**Calculated volume per atom and density for crystals of three elements**

I ran r2SCAN calculations in VASP for 18 crystals of three elements and collected their volume per atom and density in the table below.

```json
[
  {"crystal": "NaPbI3 (cubic perovskite)", "volume per atom (Å³)": 50.4, "density (g/cm³)": 4.0},
  {"crystal": "SrZn2Sb2 (P-3m1)", "volume per atom (Å³)": 27.3, "density (g/cm³)": 5.6},
  {"crystal": "K3SeF (Pm-3m)", "volume per atom (Å³)": 26.5, "density (g/cm³)": 2.7},
  {"crystal": "GaInSb2 (P4/mmm)", "volume per atom (Å³)": 25.7, "density (g/cm³)": 6.9},
  {"crystal": "LaAlSi (I4_1md)", "volume per atom (Å³)": 22.9, "density (g/cm³)": 4.7},
  {"crystal": "Al4SbP3 (Cm)", "volume per atom (Å³)": 22.5, "density (g/cm³)": 3.0},
  {"crystal": "SrAsH (R3m)", "volume per atom (Å³)": 22.4, "density (g/cm³)": 4.0},
  {"crystal": "Al5In3P8 (P3m1)", "volume per atom (Å³)": 22.3, "density (g/cm³)": 3.4},
  {"crystal": "ThAl2Pt (Cmcm)", "volume per atom (Å³)": 20.2, "density (g/cm³)": 9.9},
  {"crystal": "TaClO2 (P4/mmm)", "volume per atom (Å³)": 18.5, "density (g/cm³)": 5.6},
  {"crystal": "TaSbO5 (Cmmm)", "volume per atom (Å³)": 18.5, "density (g/cm³)": 4.9},
  {"crystal": "Ba3Sn2O7 (I4/mmm)", "volume per atom (Å³)": 15.5, "density (g/cm³)": 6.8},
  {"crystal": "AgHF2 (R-3m)", "volume per atom (Å³)": 13.9, "density (g/cm³)": 4.4},
  {"crystal": "Nb6CN2 (P-3m1)", "volume per atom (Å³)": 13.8, "density (g/cm³)": 8.0},
  {"crystal": "Ni6MoSn (Pmm2)", "volume per atom (Å³)": 12.0, "density (g/cm³)": 9.8},
  {"crystal": "TiNb7N8 (Cmmm)", "volume per atom (Å³)": 10.6, "density (g/cm³)": 7.9},
  {"crystal": "TaV3B4 (P-1)", "volume per atom (Å³)": 9.6, "density (g/cm³)": 8.1},
  {"crystal": "V3W4N7 (P3m1)", "volume per atom (Å³)": 9.6, "density (g/cm³)": 12.2}
]
```

The density ranges from 2.7 g/cm³ for K3SeF to 12.2 g/cm³ for V3W4N7. Sorting by volume per atom roughly reverses the order by density, since larger volumes per atom tend to come with lower densities. I note SrZn2Sb2 against Al5In3P8 as an exception: the volume per atom is 27.3 Å³ vs. 22.3 Å³, so the volume per atom of SrZn2Sb2 is larger, while its density, 5.6 g/cm³, is higher than the 3.4 g/cm³ I get for Al5In3P8. Why SrZn2Sb2 is denser than Al5In3P8 despite its larger volume per atom: its atoms are heavier on average (92 u against 45 u). As density is mean atomic mass over volume per atom, this is the whole explanation. I split the table: the 3 crystals that contain nitrogen average 9.4 g/cm³ in density, the remaining ones 5.6 g/cm³.